This table covers 7 crystals that contain silver. Their shear modulus, formation energy and bulk modulus were calculated in VASP at the PBE level.

```
crystal             shear modulus (GPa)  formation energy (eV/atom)  bulk modulus (GPa)
AgCl (rock salt)                      7                       -0.44                42.2
CdAg2Pb (Pmm2)                        8                        0.05                53.9
Rb3K3Ag2O2 (P-4m2)                   10                       -0.57                15.4
LiCuAgTeS3I (P1)                     10                       -0.34                31.4
KLi2AgF4 (I-4)                       12                       -2.37                36.3
NbAg3S4 (P-43m)                      12                       -0.50                23.5
AgAu (R-3m)                          25                       -0.05               114.4
```

As the bulk modulus rises, the formation energy mostly rises too, though not in every case. Compare KLi2AgF4 and NbAg3S4: KLi2AgF4 has the higher bulk modulus, 36.3 GPa against 23.5 GPa, yet its formation energy of -2.37 eV/atom is lower than the -0.50 eV/atom found for NbAg3S4.

As with all such calculations, it remains open whether all of these crystals can be made. Several exist only on paper.